This table holds calculated work function and mean nearest-neighbour distance for 8 films that contain ruthenium. The calculations used r2SCAN as implemented in the unnamed code.

| crystal | crystal structure | film | work function (eV) | mean nearest-neighbour distance (Å) |
|---|---|---|---|---|
| TiNbRu2(110) | P4/mmm | 6.5 Å | 4.6 | 2.6380 |
| RuS2(001) | Pnnm | 3.6 Å | 5.5 | 2.2003 |
| TiNbPtRu(110) | – | 9 Å, Pt at the surface | 4.2 | 2.6217 |
| Hf2Nb6Ru(101) | – | 9 Å, Hf at the surface | 3.4 | 2.7238 |
| IrRu2(100) | Immm | 5.4 Å | 4.8 | 2.5349 |
| PtRu2(010) | Immm | 7.6 Å | 5.0 | 2.5996 |
| V2CoRuGe2(100) | Pmn2_1 | 7.6 Å | 4.7 | 2.3129 |
| RuMo(11-20) | WC type | 6.9 Å | 4.1 | 2.5849 |

Range of the mean nearest-neighbour distance: from 2.2003 Å for RuS2(001) to 2.7238 Å for Hf2Nb6Ru(101). Where the work function is larger, the mean nearest-neighbour distance is usually smaller. TiNbRu2(110) runs against this: its work function is larger than that of RuMo(11-20) (4.6 eV against 4.1 eV), yet its mean nearest-neighbour distance is larger (2.6380 Å against 2.5849 Å).